Table of volume per atom, formation energy, lattice parameter b and linear thermal expansion coefficient at 300 K for crystals of space group Cmcm

Here are 8 crystals of space group Cmcm. For each I give the volume per atom, formation energy, lattice parameter b and linear thermal expansion coefficient at 300 K as I calculated them at the r2SCAN level with VASP.

```
crystal  volume per atom (Å³)  formation energy (eV/atom)  b (Å)  linear thermal expansion at 300 K (×10⁻⁶/K)
ScVO4                    13.1                     -3.1552  8.438                                         4.96
VAlO4                    10.8                     -2.8767  8.069                                         5.50
VGaO4                    11.5                     -2.3564  8.202                                         6.20
VInO4                    13.6                     -2.3056  8.518                                         4.73
ZrSi                     17.6                     -0.9834  9.945                                         7.39
HfSi                     16.8                     -0.8501  9.789                                         7.35
TiSi                     14.8                     -0.7947  9.366                                         7.81
NbSi                     15.3                     -0.6098  9.404                                         7.54
```

- Where the linear thermal expansion coefficient at 300 K is larger, the formation energy is mostly higher as well.
- Compare VAlO4 with VInO4. The linear thermal expansion coefficient at 300 K of VAlO4 is 5.50 ×10⁻⁶/K, that of VInO4 4.73 ×10⁻⁶/K, but the formation energy of VAlO4, -2.8767 eV/atom, is lower than that of VInO4, -2.3056 eV/atom.
- For the series TiSi 7.81 ×10⁻⁶/K, ZrSi 7.39 ×10⁻⁶/K, HfSi 7.35 ×10⁻⁶/K, the linear thermal expansion coefficient at 300 K decreases at each step down the group.